**Crystals that contain holmium: mean nearest-neighbour distance, net spin moment per atom, degree of spin polarisation near the Fermi level and Fermi velocity**

Each row is one of 9 crystals that contain holmium. The columns give the mean nearest-neighbour distance, net spin moment per atom, degree of spin polarisation near the Fermi level and Fermi velocity. These are calculated values (PBEsol, VASP).

| crystal | structure | mean nearest-neighbour distance (Å) | net moment per atom (μB) | degree of spin polarisation (%) | mean Fermi velocity (×10⁵ m/s) |
|---|---|---|---|---|---|
| HoP | rock salt | 2.773 | 1.937 | 97.3 | 0.30 |
| HoAs | rock salt | 2.863 | 1.918 | 97.2 | 0.30 |
| HoSb | rock salt | 3.064 | 1.881 | 96.5 | 0.32 |
| HoScSb2 | R-3m | 2.955 | 0.931 | 95.5 | 0.39 |
| HoNiSb | half-Heusler | 2.715 | 1.282 | 90.3 | 0.71 |
| HoPtSb | half-Heusler | 2.830 | 1.261 | 89.4 | 0.86 |
| HoPtBi | half-Heusler | 2.882 | 1.249 | 88.2 | 0.90 |
| HoAuSn | half-Heusler | 2.888 | 1.234 | 86.7 | 0.94 |
| Ho2ZnPd | P4/mmm | 3.007 | 1.792 | 82.0 | 1.00 |

The degree of spin polarisation near the Fermi level is highest for HoP (97.3 %) and lowest for Ho2ZnPd (82.0 %). Compare the degree of spin polarisation near the Fermi level and Fermi velocity columns. Mostly, where the degree of spin polarisation near the Fermi level is higher, the Fermi velocity is lower. Down one group, with all else fixed: HoP 97.3 %, HoAs 97.2 %, HoSb 96.5 %. The degree of spin polarisation near the Fermi level decreases at each step.